Crystals of space group P31m: calculated volume per atom, band gap and density

The following table summarizes calculated volume per atom, band gap and density for 15 crystals of space group P31m. The calculations employed GFN1-xTB as implemented in tblite. The mean atomic mass is fixed by the chemical formula and therefore does not depend on the calculations.

```
crystal	volume per atom (Å³)	mean atomic mass (u)	band gap (eV)	density (g/cm³)
Si3Ge2PbC6	12.40	42.4	2.229	5.7
B6As5N	11.68	37.8	2.061	5.4
Hf2TaSi9C12	12.38	39.0	0.000	5.2
Ta2NbSi9C12	11.93	35.5	0.000	4.9
ZrTa2Si9C12	12.11	35.4	0.000	4.9
Si5PbC6	12.05	35.0	2.793	4.8
TaNb2Si9C12	11.93	31.8	0.000	4.4
Zr2TaSi9C12	12.35	31.7	0.000	4.3
B6As2PN3	9.49	24.0	0.298	4.2
Cu6BrCl5	21.44	53.2	1.849	4.1
B6AsN5	7.06	17.5	4.610	4.1
B6SbP2N3	10.02	24.2	0.000	4.0
B6PN5	6.85	13.8	5.415	3.4
TiSi5C6	11.37	21.7	1.075	3.2
B6P5N	10.78	19.5	2.445	3.0
```

The density generally follows the mean atomic mass, being higher in crystals whose mean atomic mass is higher. A counterexample is given by Cu6BrCl5 and ZrTa2Si9C12. With a mean atomic mass of 53.2 u, Cu6BrCl5 exceeds ZrTa2Si9C12 (35.4 u) in this respect, but its density, 4.1 g/cm³, is lower than the 4.9 g/cm³ found for ZrTa2Si9C12.

The atoms of Cu6BrCl5 are heavier on average than those of ZrTa2Si9C12, yet Cu6BrCl5 is less dense. The explanation lies in the space they occupy, since the volume per atom of 21.44 Å³ for Cu6BrCl5 exceeds the 12.11 Å³ of ZrTa2Si9C12. Averaged over the 4 crystals that contain phosphorus, the density is 3.6 g/cm³. The other crystals average 4.6 g/cm³.